For 9 crystals of three elements, volume per atom and density were computed at the PBE level with VASP 6.6.1, as listed below. Mean atomic mass comes from the formula, not from the calculations.

| crystal | mean atomic mass (u) | volume per atom (Å³) | density (g/cm³) |
|---|---|---|---|
| ZrTiS3 (cubic perovskite) | 47 | 19.55 | 4.00 |
| InFe2H3 (P-6m2) | 38 | 19.89 | 3.19 |
| Zn3BeSe4 (Cm) | 65 | 22.09 | 4.90 |
| Ti2AlN3 (P6/mmm) | 27 | 11.39 | 4.00 |
| Ga2SnSe (P-6m2) | 84 | 23.09 | 6.06 |
| MnIrB3 (cubic perovskite) | 56 | 13.53 | 6.86 |
| TaCl3F (Cm) | 61 | 27.59 | 3.69 |
| Cs2BaP2 (P-3m1) | 93 | 42.72 | 3.62 |
| ZnCuH3 (cubic perovskite) | 26 | 8.76 | 5.00 |

The volume per atom and the mean atomic mass tend to increase together across the table. The trend breaks for InFe2H3 and MnIrB3. Although the volume per atom of InFe2H3 is larger, at 19.89 Å³ against 13.53 Å³, its mean atomic mass of 38 u is lower than the 56 u of MnIrB3.